What follows is a table of distance to the site's neighbours and change in volume per atom for 6 point defects in crystals that contain barium, computed with Quantum ESPRESSO 7.5 at the PBEsol level.

| crystal | crystal structure | defect | mean distance to neighbours (Å) | change in volume (%) |
|---|---|---|---|---|
| Ba2TiRuO6 | P4/mmm | 16.7% N | 1.9323 | -0.1 |
| Ba2ZnN2 | Immm | 10% C, −1% biaxial strain in the (100) plane | 1.8428 | 0.1 |
| BaSrLi2H6 | P4/mmm | 16.7% O | 1.8569 | 1.2 |
| BaO | rock salt | Cl-doped, cell of 32 atoms | 2.9876 | 2.4 |
| BaBrF | P4/nmm | 25% Te | 3.5332 | 3.5 |
| Ba2ScNbO6 | Fm-3m | 16.7% Cl | 2.4883 | 10.7 |

The distance to the site's neighbours ranges from 1.8428 Å for Ba2ZnN2 with 10% C up to 3.5332 Å for BaBrF with 25% Te. Looking at the change in volume per atom and the distance to the site's neighbours side by side, the two tend to increase together: a larger change in volume per atom mostly comes with a larger distance to the site's neighbours. An example that runs the other way is Ba2ZnN2 with 10% C, whose change in volume per atom of 0.1 % is larger than the -0.1 % of Ba2TiRuO6 with 16.7% N, while its distance to the site's neighbours, 1.8428 Å, is smaller than the 1.9323 Å found for Ba2TiRuO6 with 16.7% N.